Table of lattice parameter c and mean nearest-neighbour distance for crystals of space group I4_1/a that contain oxygen

In the table, 15 crystals of space group I4_1/a that contain oxygen are given with their lattice parameter c and mean nearest-neighbour distance, which were obtained from PW91 calculations in SIESTA.

```
crystal   c (Å)  mean nearest-neighbour distance (Å)
KClO4    13.740                                 1.71
KIO4     12.918                                 2.01
AgTcO4   11.853                                 1.88
TaBiO4   11.452                                 1.99
YVO4     11.296                                 1.84
LuVO4    11.122                                 1.84
SnSiO4   10.953                                 1.75
HfSnO4   10.679                                 2.05
ZrSiO4   10.595                                 1.75
ZrHfO4   10.507                                 2.07
HfTiO4   10.501                                 1.91
BaAu2O4  10.416                                 2.15
Au2PbO4  10.364                                 2.13
SrAu2O4  10.307                                 2.13
CaAu2O4  10.170                                 2.11
```

Crystals with a larger lattice parameter c tend to have a smaller mean nearest-neighbour distance. KIO4 and ZrSiO4 go against this. Although the lattice parameter c of KIO4 (12.918 Å) is larger than that of ZrSiO4 (10.595 Å), a larger mean nearest-neighbour distance is obtained for KIO4: 2.01 Å against 1.75 Å. The mean nearest-neighbour distance of BaAu2O4, 2.15 Å, is the largest value in the table. At the other end, 1.71 Å is obtained for KClO4. The mean nearest-neighbour distance increases at every step down the group in the series CaAu2O4 2.11 Å, SrAu2O4 2.13 Å, BaAu2O4 2.15 Å.